### Work function and surface energy for a set of films with (10-10) faces

Below are 17 films with (10-10) faces with their work function and surface energy. The values come from PBE calculations run in Quantum ESPRESSO.

```
crystal            crystal structure    film  work function (eV)  surface energy (J/m²)
TaNb3V2N6(10-10)               P-62m   4.3 Å               3.786                   2.73
AlGa2N3(10-10)                 P-3m1   7.7 Å               5.340                   2.70
TaN(10-10)                     P-62m  16.6 Å               4.383                   2.66
ScInN2(10-10)                   R-3m   4.7 Å               4.417                   2.35
YIn2N3(10-10)                  P-3m1   8.9 Å               4.807                   2.15
TiAlC2(10-10)                   R-3m   5.3 Å               3.842                   2.10
Ti(10-10)                        hcp   7.6 Å               3.819                   2.02
Hf2S(10-10)                 P6_3/mmc   5.9 Å               3.965                   2.01
CuPt(10-10)                     R-3m   3.9 Å               5.271                   1.73
FeGe(10-10)                   P6/mmm   5.7 Å               4.417                   1.45
YMgTl(10-10)                   P-62m  13.1 Å               3.428                   1.12
InAgO2(10-10)                   R-3m   5.8 Å               5.585                   1.03
SiGe2Pb3C6(10-10)               P31m  10.4 Å               4.733                   1.00
CuRhO2(10-10)                   R-3m   3.6 Å               5.411                   0.98
CuSn(10-10)                NiAs type   3.6 Å               4.274                   0.61
InCd3(10-10)                    R-3m   4.8 Å               3.860                   0.40
In2Bi(10-10)                P6_3/mmc   9.5 Å               3.890                   0.32
```

Knowing the work function of a crystal here says little about its surface energy.